The table below lists the electron affinity, band gap, ionisation energy and surface energy of 10 films with (010) faces that contain nitrogen. All values were calculated with PBE in Quantum ESPRESSO.

| crystal | crystal structure | film | electron affinity (eV) | band gap (eV) | ionisation energy (eV) | surface energy (J/m²) |
|---|---|---|---|---|---|---|
| B2AsN(010) | Cm | 4.2 Å | 4.2 | 0.46 | 4.65 | 0.371 |
| YScInN3(010) | Imm2 | 4.7 Å | 2.5 | 1.36 | 3.85 | 0.827 |
| ScGaN2(010) | Pmmn | 9.0 Å | 2.6 | 1.61 | 4.19 | 0.857 |
| Sc2AlN3(010) | Immm | 8.9 Å | 3.2 | 0.69 | 3.84 | 1.002 |
| Lu2Sc3N5(010) | Immm | 4.6 Å | 2.6 | 0.60 | 3.18 | 1.138 |
| InAlN2(010) | Pmc2_1 | 17.4 Å | 4.2 | 0.89 | 5.06 | 1.446 |
| Ga2InN3(010) | Cm | 5.0 Å | 4.5 | 0.64 | 5.10 | 1.501 |
| ScAl2GaN4(010) | Cm | 6.5 Å | 2.8 | 2.32 | 5.08 | 1.556 |
| AlGa2N3(010) | Imm2 | 9.5 Å | 3.9 | 1.97 | 5.85 | 1.723 |
| Ge2SiN4(010) | P2_1/m | 7.6 Å | 5.0 | 0.91 | 5.87 | 2.131 |

The electron affinity ranges from 2.5 eV for YScInN3(010) to 5.0 eV for Ge2SiN4(010). The ionisation energy and the electron affinity tend to increase together. The tendency does not hold for ScGaN2(010) and Sc2AlN3(010): ScGaN2(010) has the higher ionisation energy, 4.19 eV against 3.84 eV, but a smaller electron affinity, 2.6 eV against 3.2 eV.